**Minimum direct gap, ionisation energy and electron affinity for sheets that contain chlorine**

For 11 sheets that contain chlorine we ran HSE06@PBE calculations in GPAW 26.7.0. The table shows the resulting minimum direct gap, ionisation energy and electron affinity. Before running these calculations, we relaxed all structures with r2SCAN+D3(BJ).

| crystal | form | minimum direct gap (eV) | ionisation energy (eV) | electron affinity (eV) |
|---|---|---|---|---|
| YCl3 | single layer | 6.64 | 9.36 | 2.72 |
| MgCd2Cl6 | single layer | 5.60 | 8.92 | 3.37 |
| CdCl2 | parallel, Cl over Cd | 5.09 | 8.91 | 3.82 |
| AlCl3 | single layer | 7.11 | 8.88 | 1.79 |
| AlClO | single layer | 7.67 | 8.87 | 1.36 |
| Zn3CdCl8 | 2 layers | 5.59 | 8.74 | 3.18 |
| ZnGeCl6 | 2 layers | 3.97 | 8.69 | 4.72 |
| Cd3Br4Cl2 | single layer | 4.66 | 8.16 | 3.56 |
| GaTeCl | single layer | 3.38 | 7.03 | 3.84 |
| Cd2I3Cl | 3 layers | 2.89 | 6.89 | 4.00 |
| AgBiCl2O | single layer | 2.61 | 6.04 | 3.46 |

On the whole, a larger minimum direct gap goes with a smaller electron affinity in this table. Expect some exceptions. An example that breaks the pattern: ZnGeCl6 (minimum direct gap 3.97 eV, electron affinity 4.72 eV) and AgBiCl2O (minimum direct gap 2.61 eV, electron affinity 3.46 eV). Although the minimum direct gap of ZnGeCl6 is larger, its electron affinity is larger. The minimum direct gap ranges from 2.61 eV for AgBiCl2O up to 7.67 eV for AlClO.